## Mean nearest-neighbour distance, density of states near the Fermi level and surface energy for films that contain sulfur

Each of the 9 films that contain sulfur below appears with its mean nearest-neighbour distance, density of states near the Fermi level and surface energy, computed with PBEsol in GPAW 26.7.0.

```json
[
  {"crystal": "V2SeS(100)", "crystal structure": "Pmmn", "film": "4.8 Å", "mean nearest-neighbour distance (Å)": 2.28, "DOS within 0.2 eV of the Fermi level (states/eV per atom)": 0.756, "surface energy (J/m²)": 1.113},
  {"crystal": "CuS(0001)", "crystal structure": "P6_3/mmc", "film": "21.6 Å", "mean nearest-neighbour distance (Å)": 2.20, "DOS within 0.2 eV of the Fermi level (states/eV per atom)": 0.248, "surface energy (J/m²)": 0.709},
  {"crystal": "Ti2SeS(100)", "crystal structure": "Imm2", "film": "9.9 Å", "mean nearest-neighbour distance (Å)": 2.46, "DOS within 0.2 eV of the Fermi level (states/eV per atom)": 0.833, "surface energy (J/m²)": 1.688},
  {"crystal": "Nb5Se2S2(001)", "crystal structure": "C2/m", "film": "13.8 Å", "mean nearest-neighbour distance (Å)": 2.53, "DOS within 0.2 eV of the Fermi level (states/eV per atom)": 0.609, "surface energy (J/m²)": 0.900},
  {"crystal": "CdCuS2(11-20)", "crystal structure": "P3m1", "film": "7.6 Å", "mean nearest-neighbour distance (Å)": 2.28, "DOS within 0.2 eV of the Fermi level (states/eV per atom)": 0.504, "surface energy (J/m²)": 0.384},
  {"crystal": "YS(001)", "crystal structure": "rock salt", "film": "5.5 Å", "mean nearest-neighbour distance (Å)": 2.73, "DOS within 0.2 eV of the Fermi level (states/eV per atom)": 0.373, "surface energy (J/m²)": 0.640},
  {"crystal": "CuS2(001)", "crystal structure": "Pa-3", "film": "11.4 Å", "mean nearest-neighbour distance (Å)": 2.15, "DOS within 0.2 eV of the Fermi level (states/eV per atom)": 0.447, "surface energy (J/m²)": 0.292},
  {"crystal": "ZnCuS2(11-20)", "crystal structure": "P3m1", "film": "3.7 Å", "mean nearest-neighbour distance (Å)": 2.17, "DOS within 0.2 eV of the Fermi level (states/eV per atom)": 0.527, "surface energy (J/m²)": 0.491},
  {"crystal": "LiTiS2(10-10)", "crystal structure": "P-3m1", "film": "14.7 Å", "mean nearest-neighbour distance (Å)": 2.42, "DOS within 0.2 eV of the Fermi level (states/eV per atom)": 0.510, "surface energy (J/m²)": 0.717}
]
```

For density of states near the Fermi level, the extremes are Ti2SeS(100) with 0.833 states/eV per atom and CuS(0001) with 0.248 states/eV per atom. Crystals with a higher surface energy mostly have a higher density of states near the Fermi level as well. Compared with CdCuS2(11-20), CuS(0001) has the higher surface energy (0.709 J/m² against 0.384 J/m²), but its density of states near the Fermi level, 0.248 states/eV per atom, is lower than the 0.504 states/eV per atom of CdCuS2(11-20). A mean density of states near the Fermi level of 0.733 states/eV per atom holds for the 3 crystals that contain selenium, against 0.435 states/eV per atom for all others.